## Crystals that contain tin: Debye temperature, longitudinal speed of sound, mean nearest-neighbour distance and Poisson's ratio

This table brings together 9 crystals that contain tin and their Debye temperature, longitudinal speed of sound, mean nearest-neighbour distance and Poisson's ratio. The numbers come from r2SCAN+D3(BJ)-ATM calculations run in the unnamed code.

```
crystal            elastic Debye temperature (K)  longitudinal speed of sound (km/s)  mean nearest-neighbour distance (Å)  Poisson's ratio
Ge3Sn3N8 (R-3m)                              656                               7.541                               1.9694             0.23
SnSiO4 (F-43m)                               363                               7.538                               1.6558             0.40
Mg2SnO4 (spinel)                             574                               7.255                               1.9963             0.30
Mg3ZnSn2O8 (R-3m)                            531                               6.928                               1.9981             0.32
MgZn3Sn2O8 (R-3m)                            459                               6.403                               2.0029             0.35
Zn2SnO4 (spinel)                             428                               6.193                               2.0069             0.36
SiSn (wurtzite)                              337                               5.176                               2.5921             0.23
SiSn (rock salt)                             270                               4.526                               2.7952             0.33
SiSn (NiAs type)                             269                               4.441                               2.8142             0.32
```

No crystal here goes above the mean nearest-neighbour distance of SiSn (NiAs type), which is 2.8142 Å, or below that of SnSiO4, which is 1.6558 Å. A higher longitudinal speed of sound mostly goes with a smaller mean nearest-neighbour distance in this table, although the trend is not strict. Not all crystals follow this pattern. The longitudinal speed of sound is higher for Ge3Sn3N8 (7.541 km/s) than for SnSiO4 (7.538 km/s), whereas the mean nearest-neighbour distance of Ge3Sn3N8 (1.9694 Å) is larger than that of SnSiO4 (1.6558 Å).